We look at the band gap and electron affinity of 12 films with (11-20) faces. The numbers are calculated, not measured. The method is PBE, and the program is CP2K. Before these calculations, all structures had been relaxed with LDA.

```
crystal          crystal structure    film  band gap (eV)  electron affinity (eV)
Si2GeC(11-20)                 P3m1   6.8 Å          0.158                    4.41
ScZnAlO4(11-20)                R3m   8.0 Å          3.239                    2.52
GaInAsN(11-20)                P3m1   7.1 Å          0.259                    4.26
MgSnTeS(11-20)                 R3m  14.2 Å          0.967                    3.49
LiGaO2(11-20)                 R-3m   8.7 Å          2.746                    3.16
Al2CO(11-20)                 P-6m2   5.1 Å          2.106                    2.79
NaNbO3(11-20)                  R3c   5.4 Å          3.415                    2.17
Al2AsP(11-20)                 P3m1   9.8 Å          1.693                    3.99
CaHfO2F2(11-20)                R3m   5.5 Å          4.527                    2.40
LiNbO3(11-20)                  R3c  10.1 Å          3.139                    3.97
YAlO3(11-20)                  P3m1   8.3 Å          2.434                    1.73
MgGeO3(11-20)                  R-3   4.9 Å          2.792                    4.00
```

The range of the band gap runs from 0.158 eV for Si2GeC(11-20) to 4.527 eV for CaHfO2F2(11-20). Look at the electron affinity and the band gap side by side. Where the electron affinity is larger, the band gap is mostly smaller. ScZnAlO4(11-20) and YAlO3(11-20) do not fit the tendency. ScZnAlO4(11-20) has a larger electron affinity (2.52 eV, against 1.73 eV for YAlO3(11-20)). Its band gap is larger all the same (3.239 eV, against 2.434 eV). Among the crystals that contain oxygen, 8 in all, the mean band gap is 3.050 eV. Among the remaining ones it is 0.769 eV.